Tabulated are calculated minimum optical phonon frequency and volume per atom (PET-OMAD-S, UPET) for 13 crystals of two elements.

| crystal | structure | min. optical phonon at Γ (cm⁻¹) | volume per atom (Å³) |
|---|---|---|---|
| MoP | WC type | 395.16 | 14.1 |
| In2Rh | antifluorite | 143.26 | 20.8 |
| ZrAg | P4/nmm | 127.41 | 19.4 |
| OsAs2 | Pnnm | 115.90 | 16.9 |
| HfZn3 | Cu3Au type | 107.10 | 15.8 |
| Si2Ge | I-4m2 | 94.37 | 20.8 |
| Ti3Hg | Pm-3n | 93.58 | 16.8 |
| RuTe2 | Pa-3 | 90.94 | 21.8 |
| Ta2Rh | I4/mcm | 83.23 | 16.6 |
| Cu2Sb | P4/nmm | 75.14 | 15.8 |
| Ta8Au | I4/mmm | 67.17 | 17.5 |
| ReMo | Cmm2 | -28.30 | 15.0 |
| InSe | I4/mcm | -30.95 | 26.4 |

Across the table, the minimum optical phonon frequency gives little indication of the volume per atom. MoP has the highest minimum optical phonon frequency (395.16 cm⁻¹), InSe the lowest (-30.95 cm⁻¹).

Where the phonon table shows a negative frequency, the mode is imaginary and the structure is unstable in this form.